### Table of gap between filled and empty levels, change in volume per atom and distance to the site's neighbours for tin-doped crystals that contain germanium

For 11 tin-doped crystals that contain germanium, the table gives the gap between filled and empty levels, change in volume per atom and distance to the site's neighbours as calculated with r2SCAN+rVV10 in the unnamed plane-wave code.

```
crystal	crystal structure	defect	gap between filled and empty levels (eV)	change in volume (%)	mean distance to neighbours (Å)
GeO2	P4_12_12	Sn-doped, cell of 24 atoms	3.72	3.0	1.94
In4SiGe3O14	R-3m	Sn-doped, cell of 44 atoms	1.98	2.1	2.04
GeS	Pnma	Sn-doped, cell of 32 atoms	1.30	1.1	2.63
GeSe	Pnma	Sn-doped, cell of 32 atoms	0.19	0.1	2.72
Al6Ge5	R-3c	Sn-doped, cell of 44 atoms	0.00	1.3	2.77
GeSe2	I-42d	Sn-doped, cell of 48 atoms	1.32	-0.1	2.80
GeBiSb3Se7	P3m1	Sn-doped, cell of 48 atoms	0.00	-0.5	2.90
Ge2As2Te5	P-3m1	Sn-doped, cell of 36 atoms	0.29	1.2	3.04
Ge2Sb4Te7Se	Cm	Sn-doped, cell of 28 atoms	0.00	-0.7	3.07
Sc2Ge2Te5	P-3m1	Sn-doped, cell of 36 atoms	0.00	0.6	3.09
GeBi2Te4	R3m	Sn-doped, −1.5% biaxial strain in the (0001) plane, cell of 28 atoms	0.00	-0.6	3.15
```

Averaged over the 4 crystals that contain tellurium, the gap between filled and empty levels is 0.07 eV, against 1.22 eV for the rest. The gap between filled and empty levels and the distance to the site's neighbours tend to move in opposite directions across the table. The tendency does not hold for Sn-doped Ge2As2Te5 and Sn-doped Al6Ge5: the gap between filled and empty levels of Sn-doped Ge2As2Te5 is larger (0.29 eV against 0.00 eV), but its distance to the site's neighbours, 3.04 Å, is larger than that of Sn-doped Al6Ge5, 2.77 Å.